Single layers: work function and maximum atomic spin moment

The table lists 8 single layers with their work function and maximum atomic spin moment, calculated with PBE in Quantum ESPRESSO 7.5.

\begin{tabular}{lrr}
\hline
crystal & work function (eV) & max. spin moment of an atom (μB) \\
\hline
ZrVSe4 & 5.496 & 1.233 \\
Ni2CuI6 & 5.365 & 1.162 \\
VPtSe2S2 & 5.562 & 1.142 \\
CoSb2S4 & 4.830 & 0.983 \\
Fe2SeS2 & 5.093 & 0.870 \\
V2SnS6 & 5.877 & 0.961 \\
FeBiSbTe4 & 4.365 & 3.257 \\
Zr2HfMoTe8 & 4.761 & 0.869 \\
\hline
\end{tabular}

The work function of V2SnS6, 5.877 eV, is the largest work function in the table. At the other end stands FeBiSbTe4 with 4.365 eV. No tendency linking the work function to the maximum atomic spin moment can be made out from these values.